# Crystals of space group R-3 and their calculated mean nearest-neighbour distance, band gap and effective hole mass

For 10 crystals of space group R-3, the mean nearest-neighbour distance, band gap and effective hole mass were calculated with PBEsol using Quantum ESPRESSO, and the results are collected in the table below.

| crystal | mean nearest-neighbour distance (Å) | band gap (eV) | hole mass (mₑ) |
|---|---|---|---|
| Ba2Hf7Se16 | 2.694 | 1.1 | 1.014 |
| La2MgTiO6 | 2.046 | 3.3 | 1.075 |
| LiNbCl6 | 2.380 | 2.1 | 1.402 |
| InTlB2O6 | 1.547 | 1.6 | 1.484 |
| TaNbAg2O6 | 2.060 | 1.4 | 1.722 |
| La2SnPbO6 | 2.180 | 2.3 | 1.729 |
| LaScB2O6 | 1.560 | 4.8 | 1.783 |
| SnPbB2O6 | 1.567 | 3.3 | 1.828 |
| GePbB2O6 | 1.550 | 3.7 | 1.858 |
| MgHfB2O6 | 1.527 | 5.0 | 2.123 |

In most cases, a larger mean nearest-neighbour distance is accompanied by a smaller effective hole mass. The tendency does not hold for SnPbB2O6 and InTlB2O6. The mean nearest-neighbour distance is 1.567 Å for SnPbB2O6 and 1.547 Å for InTlB2O6, but the effective hole mass of SnPbB2O6, 1.828 mₑ, is larger than the 1.484 mₑ of InTlB2O6. A further exception is found for La2SnPbO6 and La2MgTiO6. Although La2SnPbO6 has the larger mean nearest-neighbour distance (2.180 Å against 2.046 Å), its effective hole mass of 1.729 mₑ is larger than that of La2MgTiO6, which is 1.075 mₑ. The mean nearest-neighbour distance ranges from 1.527 Å for MgHfB2O6 to 2.694 Å for Ba2Hf7Se16.